Logged here are 6 crystals that contain sodium with their volume per atom, formation energy and band gap, computed at the rev-vdW-DF2 level using Quantum ESPRESSO. The column of mean atomic mass comes from the chemical formula, not from the calculations.

```
crystal     structure  volume per atom (Å³)  mean atomic mass (u)  formation energy (eV/atom)  band gap (eV)
NaSn2As2         R-3m                 25.96                    82                       −0.27            0.0
Na4SrTe2F2     P4/mmm                 31.76                    53                       −1.67            0.5
NaAl2As2         R-3m                 22.36                    45                       −0.31            0.0
NaAgCl2        P4/mmm                 21.64                    50                       −1.25            1.3
NaC12          P6/mmm                  9.48                    13                       −0.03            0.0
NaMg2As2         R-3m                 23.38                    44                       −0.40            0.0
```

By and large, the volume per atom rises with the mean atomic mass. Crystals whose mean atomic mass is higher tend to have a volume per atom that is larger. NaAgCl2 goes against this: its mean atomic mass is higher than that of NaMg2As2 (50 u against 44 u), yet its volume per atom is smaller (21.64 Å³ against 23.38 Å³). Of the crystals listed, Na4SrTe2F2 has the largest volume per atom, at 31.76 Å³, whilst NaC12 has the smallest, at 9.48 Å³.